# Calculated mean nearest-neighbour distance and work function of films with (110) faces

For 10 films with (110) faces, the mean nearest-neighbour distance and work function given in the table were obtained from PBEsol calculations performed with Quantum ESPRESSO 7.5.

```
crystal,crystal structure,film,mean nearest-neighbour distance (Å),work function (eV)
ZrN(110),rock salt,4.8 Å,2.208,3.225
Fe5Co2(110),C2/m,3.8 Å,2.317,4.610
TiGa(110),P4/mmm,9.8 Å,2.741,4.080
Li2ZnCdAg4(110),–,"9 Å, Zn at the surface",2.728,3.742
AlCu(110),P4/mmm,3.9 Å,2.536,4.491
PbO2(110),rutile,3.5 Å,2.150,6.405
RuO2(110),I4_1/amd,6.7 Å,1.907,4.744
TiBe2Ni3(110),–,"11 Å, Ti at the surface",2.242,3.520
HfTi2CN2(110),I4/mmm,4.4 Å,2.080,2.799
Al2Pt(110),antifluorite,6.3 Å,2.503,4.608
```

Within this table, the mean nearest-neighbour distance and the work function show no clear relation to each other. The mean nearest-neighbour distance ranges from 1.907 Å for RuO2(110) to 2.741 Å for TiGa(110).